Calculated lattice parameter b and lattice parameter a of crystals of space group Imm2 that contain nitrogen

For 9 crystals of space group Imm2 that contain nitrogen we calculated the lattice parameter b and lattice parameter a with SCAN, using VASP, and collected the results in the table below.

| crystal | b (Å) | a (Å) |
|---|---|---|
| TaNbN2 | 5.7750 | 2.9463 |
| WMoN2 | 5.7247 | 2.8471 |
| TaMoN2 | 5.6971 | 2.9113 |
| TiTaN2 | 5.5702 | 2.9101 |
| TaCrN2 | 5.4471 | 2.8688 |
| YSc3InN5 | 4.6222 | 3.2641 |
| YGa3InN5 | 4.5902 | 3.1082 |
| YAl3InN5 | 4.4812 | 3.0127 |
| In3AsPN | 4.0173 | 4.0092 |

The lattice parameter b and the lattice parameter a mostly move in opposite directions: a larger lattice parameter b usually comes with a smaller lattice parameter a. TaNbN2 and TaCrN2 are an example where the tendency fails: the lattice parameter b of TaNbN2 is larger (5.7750 Å against 5.4471 Å), and still its lattice parameter a, 2.9463 Å, is larger than the 2.8688 Å found for TaCrN2.

Of the crystals in the table, 4 contain indium. Their lattice parameter a averages 3.3485 Å, while the other crystals average 2.8967 Å. The largest lattice parameter a here is that of In3AsPN, 4.0092 Å, and the smallest is that of WMoN2, 2.8471 Å.